# Maximum atomic spin moments of crystals that contain hafnium, calculated values

For this sheet I ran PBEsol calculations in CP2K 2026.2 on 10 crystals that contain hafnium. The table gives the resulting maximum atomic spin moments. The structures used here had already been relaxed with PBE. I did not calculate the mean atomic mass. It is fixed by the chemical formula alone.

| crystal | max. spin moment of an atom (μB) | mean atomic mass (u) |
|---|---|---|
| HfVH3 (Cmcm) | 0.7 | 46 |
| Hf3NbFe8 (P3m1) | 2.0 | 90 |
| HfTiCrN3 (P3m1) | 2.5 | 53 |
| Hf2Ti2VSi3 (Pm) | 0.6 | 73 |
| HfTi2VO8 (Pmmm) | 1.1 | 38 |
| ZrHfVN3 (P-3m1) | 0.7 | 60 |
| HfVO4 (I4_1md) | 1.2 | 49 |
| CaHfRu2O6 (R32) | 0.7 | 52 |
| Sr2HfRuO6 (I4/m) | 1.5 | 55 |
| HfNbCrN3 (I4mm) | 2.8 | 61 |

The maximum atomic spin moment and the mean atomic mass do not appear to be related in any clear way here. The maximum atomic spin moment is largest for HfNbCrN3, with 2.8 μB, and smallest for Hf2Ti2VSi3, with 0.6 μB. The 5 crystals that contain vanadium have a mean maximum atomic spin moment of 0.9 μB. For the others the mean is 1.9 μB.